# Calculated minimum optical phonon frequency, volume per atom and elastic constant C11 of crystals that contain zinc

The table lists the calculated minimum optical phonon frequency, volume per atom and elastic constant C11 of 14 crystals that contain zinc, obtained with PBE in VASP.

```
crystal            structure  min. optical phonon at Γ (cm⁻¹)  volume per atom (Å³)  C11 (GPa)
TaZnO3      cubic perovskite                          -122.12                12.728     396.80
HfZnO3                   R3c                            62.97                11.855     287.72
MgSc4ZnO8              F-43m                           118.40                12.245     221.01
HfZn2            cubic Laves                            88.43                16.524     186.86
BaZn2B2               I4/mmm                            94.50                17.358     170.97
LiZn2Ru              Heusler                           172.45                13.672     126.39
Zn3Au             Cu3Au type                            70.94                15.535     119.18
YZnAlPd                F-43m                            88.64                18.293     117.18
ZnAlAu          half-Heusler                           149.38                18.710     104.85
Zn4CdTe2S3               R3m                            26.80                24.983      84.06
Zn4Te2SeS               P3m1                            31.58                25.651      82.66
Zn3Te2Se              P6_3mc                            30.85                27.552      79.24
ZnHgTeS                P-4m2                            13.42                28.007      76.49
ZnIn2Se4                 I-4                            64.87                28.406      41.61
```

In most cases the volume per atom is smaller where the elastic constant C11 is higher. Although the elastic constant C11 of HfZn2 is higher than that of LiZn2Ru (186.86 GPa against 126.39 GPa), its volume per atom is larger (16.524 Å³ against 13.672 Å³). BaZn2B2 and Zn3Au also depart from the tendency: BaZn2B2 has the higher elastic constant C11 (170.97 GPa against 119.18 GPa), yet its volume per atom is larger (17.358 Å³ against 15.535 Å³). The 3 crystals that contain oxygen have a mean elastic constant C11 of 301.84 GPa, the others one of 108.14 GPa. TaZnO3 has the highest elastic constant C11 in the table, at 396.80 GPa, and ZnIn2Se4 the lowest, at 41.61 GPa. Negative values among the tabulated phonon frequencies correspond to imaginary modes, meaning that the structure in this form is not stable. Calculations of this kind do not show whether all of these crystals can be made, and some exist only on paper.